## Results for crystals of space group C2: density, band gap and volume per atom

For 7 crystals of space group C2, the density, band gap and volume per atom were calculated with PBE, using CP2K 2026.2. The results are given in the table below. The mean atomic mass follows from the chemical formula alone and is not a result of the calculations.

```
crystal     density (g/cm³)  band gap (eV)  volume per atom (Å³)  mean atomic mass (u)
HfTiO4                 6.25           2.51                  12.9                    48
ScInN2                 6.29           1.65                  12.4                    47
Si4Sn                  3.32           0.66                  23.1                    46
Al3In4As7              4.69           0.32                  26.9                    76
HfV2O6                 3.37           0.00                  20.6                    42
W2MoSi4Ge2             9.37           0.00                  14.2                    80
Al8CoCu3               4.40           0.00                  14.6                    39
```

Among these crystals, the volume per atom of Al3In4As7 is the largest, at 26.9 Å³. That of ScInN2 is the smallest, at 12.4 Å³. As a general tendency, the volume per atom is smaller where the density is higher. One exception concerns Al3In4As7 and HfV2O6. The density is higher for Al3In4As7 (4.69 g/cm³) than for HfV2O6 (3.37 g/cm³), while the volume per atom of Al3In4As7, at 26.9 Å³, is larger than that of HfV2O6, at 20.6 Å³. Al3In4As7 is denser than HfV2O6 despite its larger volume per atom. Since density equals the mean atomic mass over the volume per atom, this follows from the heavier atoms of Al3In4As7, whose mean mass is 76 u against 42 u. It should be noted that PBE tends to overestimate volumes slightly, which makes the densities slightly too low.